The unnamed code was used to calculate the gap between filled and empty levels and maximum shift of a host atom of 10 point defects in crystals that contain aluminium with r2SCAN, and the results were entered in the table.

```
crystal,crystal structure,defect,gap between filled and empty levels (eV),max. shift of a host atom (Å)
Al3Ga4Sb7,R3m,"Ga-on-Sb antisite (site 7 of 7), cell of 42 atoms",0.000,0.194
AlIn5Sb2P4,P3m1,"Al-on-Sb antisite (site 2 of 2), cell of 36 atoms",0.000,0.211
AlIn7N8,Cm,"In interstitial, cell of 33 atoms",0.000,0.881
AlGa5As3P3,Pm,"P vacancy (site 1 of 3), cell of 23 atoms",0.000,0.511
Sc2AlGaO6,Cm,"H interstitial, cell of 31 atoms",0.000,0.212
AlP,wurtzite,"F interstitial, cell of 37 atoms",0.000,0.260
SrAlGeH,P3m1,"Al vacancy, cell of 35 atoms",0.000,1.008
Al5GaN6,Cm,"N vacancy (site 3 of 6), cell of 35 atoms",0.179,0.100
TaAlO4,Pbcn,"Ta-on-Al antisite, cell of 48 atoms",0.358,0.260
YAlIn2O6,R3,"O vacancy (site 2 of 2), cell of 39 atoms",2.197,0.258
```

Of the crystals listed, the Al vacancy in SrAlGeH had the largest maximum shift of a host atom, 1.008 Å, and the N vacancy in Al5GaN6 had the smallest maximum shift of a host atom, 0.100 Å. In these data, the maximum shift of a host atom did not follow the gap between filled and empty levels in any recognisable way.